Computed lattice parameter a and maximum zone-centre phonon frequency without LO shift of crystals of space group I-42m that contain sulfur

The table lists 15 crystals of space group I-42m that contain sulfur. For each, it gives the lattice parameter a and maximum zone-centre phonon frequency without LO shift. The values were calculated with PET-OMAD-S in UPET 0.3.1.

```
crystal,a (Å),"max. phonon at Γ, no LO shift (cm⁻¹)"
SrCu2SiS4,6.1306,515
Ag3PS4,5.5604,478
Cu3PS4,5.1433,459
Au3PS4,5.5389,427
K3AsS4,6.9684,402
Hf3SnS8,6.1274,398
Li2ZnSnS4,5.3950,387
MgZn2CdS4,5.5159,368
Cu2HgGeS4,5.4498,364
ZnCu2GeS4,5.2483,363
NaAg2SbS4,6.1954,350
Ag3AsS4,5.6377,348
ZnAg2SnS4,5.4745,329
ZnCu2PbS4,5.4543,310
Au3AsS4,5.6539,269
```

K3AsS4 had the largest lattice parameter a in the table, 6.9684 Å. Cu3PS4 had the smallest, 5.1433 Å. Maximum zone-centre phonon frequency without LO shift and lattice parameter a showed no clear relation in this table.

The mean lattice parameter a was 6.0867 Å for the 3 crystals that contain arsenic. It was 5.6028 Å for all other crystals. We followed one group downward: Cu3PS4 5.1433 Å, Ag3PS4 5.5604 Å, Au3PS4 5.5389 Å. The lattice parameter a changed direction along the way.